Exercise: change in volume per atom and gap between filled and empty levels across scandium-doped crystals

In this exercise we work with 13 scandium-doped crystals, whose change in volume per atom and gap between filled and empty levels were computed at the PBE level in VASP.

| crystal | crystal structure | defect | change in volume (%) | gap between filled and empty levels (eV) |
|---|---|---|---|---|
| MgAlInO4 | R3m | Sc-doped, cell of 28 atoms | 2.99 | 0.000 |
| Ba2ZrTiO6 | Fm-3m | Sc-doped, cell of 40 atoms | 1.90 | 0.000 |
| GaAlN2 | P3m1 | Sc-doped, cell of 48 atoms | 1.45 | 2.504 |
| MgTi2MnO6 | R3 | Sc-doped, cell of 40 atoms | 0.05 | 0.000 |
| Ba2ZrSnO6 | P4/mmm | Sc-doped, cell of 40 atoms | 0.00 | 0.000 |
| CuInS2 | I-42d | Sc-doped, cell of 32 atoms | -0.42 | 0.230 |
| HfZn2O4 | spinel | Sc-doped, cell of 28 atoms | -0.44 | 0.000 |
| AlIn3N4 | R3m | Sc-doped, cell of 32 atoms | -0.62 | 0.240 |
| AlInO3 | R32 | Sc-doped, cell of 40 atoms | -0.67 | 2.568 |
| Al3In2N5 | R-3m | Sc-doped, cell of 40 atoms | -0.71 | 2.157 |
| Y3SiBrN4 | P-43m | Sc-doped, cell of 36 atoms | -1.17 | 1.808 |
| CaY2Se4 | spinel | Sc-doped, cell of 28 atoms | -1.40 | 2.040 |
| La2O3 | Ia-3 | Sc-doped, cell of 40 atoms | -2.37 | 3.374 |

Next, set gap between filled and empty levels against change in volume per atom. On the whole, the crystals with a larger gap between filled and empty levels are those with a smaller change in volume per atom. Against the tendency, Sc-doped GaAlN2 combines a larger gap between filled and empty levels than Sc-doped HfZn2O4 (2.504 eV against 0.000 eV) with a change in volume per atom that is larger (1.45 % against -0.44 %).